The following table contains calculated values of the distance to the site's neighbours, substitution energy and density of states near the Fermi level for 13 point defects in crystals that contain titanium. The calculations were performed in VASP with r2SCAN.

| crystal | crystal structure | defect | mean distance to neighbours (Å) | substitution energy (eV) | DOS within 0.4 eV of the Fermi level (states/eV per atom) |
|---|---|---|---|---|---|
| TiRuO4 | Cmmm | In-doped, cell of 24 atoms | 2.1295 | 5.017 | 0.25 |
| HfTi2N3 | I4/mmm | B-doped, cell of 30 atoms | 2.2100 | 3.180 | 0.38 |
| Ti3CrN4 | P4/mmm | S-doped, cell of 32 atoms | 2.3186 | 3.064 | 0.42 |
| Ti2VN3 | I4/mmm | Co-doped, cell of 30 atoms | 2.0944 | 3.015 | 0.55 |
| HfTiSi3Ge | Cm | Mg-doped, cell of 24 atoms | 2.7495 | 2.560 | 0.22 |
| TiBe12 | I4/mmm | Mg-doped, cell of 52 atoms | 2.7124 | 2.499 | 0.18 |
| TiTaRu2 | P4/mmm | Nb-doped, cell of 32 atoms | 2.6901 | 1.447 | 0.96 |
| Hf3TiC4 | Pm-3m | B-doped, cell of 32 atoms | 2.3262 | 1.339 | 0.15 |
| HfTi3C2N2 | Pm | Nb-doped, cell of 32 atoms | 2.1839 | 1.031 | 0.31 |
| Ti2Cu | I4/mmm | Mo-doped, cell of 27 atoms | 2.7991 | 0.916 | 0.83 |
| HfTiB4 | P6/mmm | Nb-doped, cell of 24 atoms | 2.4173 | 0.848 | 0.15 |
| TiTaAl6 | Cmmm | Nb-doped, cell of 32 atoms | 2.8170 | -0.390 | 0.29 |
| Ti3In | P6_3/mmc | Sn-doped, cell of 24 atoms | 2.9375 | -0.637 | 1.06 |

At 2.9375 Å, the distance to the site's neighbours of Sn-doped Ti3In is the largest in this set. That of Co-doped Ti2VN3, at 2.0944 Å, is the smallest. A tendency is apparent: where the substitution energy is higher, the distance to the site's neighbours is usually smaller. The tendency is not followed by Mg-doped HfTiSi3Ge and Nb-doped HfTi3C2N2. Here Mg-doped HfTiSi3Ge has the higher substitution energy, 2.560 eV compared with 1.031 eV, while its distance to the site's neighbours of 2.7495 Å is larger than the value of 2.1839 Å for Nb-doped HfTi3C2N2. A mean distance to the site's neighbours of 2.2017 Å is obtained for the 4 crystals that contain nitrogen, against 2.6198 Å for all others.